Calculated change in volume per atom, distance to the site's neighbours and density of states near the Fermi level of chromium-doped crystals

This memo reports the change in volume per atom, distance to the site's neighbours and density of states near the Fermi level of 6 chromium-doped crystals. All values were calculated with PBEsol using Quantum ESPRESSO.

```
crystal  crystal structure                      defect  change in volume (%)  mean distance to neighbours (Å)  DOS within 0.4 eV of the Fermi level (states/eV per atom)
WMo2             CdI2 type  Cr-doped, cell of 27 atoms                 -0.97                           2.6814                                                       0.63
W3Mo4                  R3m  Cr-doped, cell of 28 atoms                 -0.92                           2.6828                                                       0.58
VB2                 P6/mmm  Cr-doped, cell of 24 atoms                 -0.52                           2.2713                                                       0.40
VO2               P4_2/mnm  Cr-doped, cell of 24 atoms                 -0.28                           1.9225                                                       0.50
MnB2                P6/mmm  Cr-doped, cell of 24 atoms                  0.17                           2.2476                                                       0.29
MnS              rock salt  Cr-doped, cell of 32 atoms                  0.35                           2.4299                                                       0.58
```

The density of states near the Fermi level ranges from 0.29 states/eV per atom for Cr-doped MnB2 to 0.63 states/eV per atom for Cr-doped WMo2. The data indicate that distance to the site's neighbours and density of states near the Fermi level tend to increase together. A larger distance to the site's neighbours is mostly accompanied by a higher density of states near the Fermi level. This does not hold for Cr-doped W3Mo4 and Cr-doped WMo2. The distance to the site's neighbours is 2.6828 Å for Cr-doped W3Mo4 and 2.6814 Å for Cr-doped WMo2, whereas the density of states near the Fermi level is 0.58 states/eV per atom for Cr-doped W3Mo4 and 0.63 states/eV per atom for Cr-doped WMo2, so that the density of states near the Fermi level of Cr-doped W3Mo4 is lower.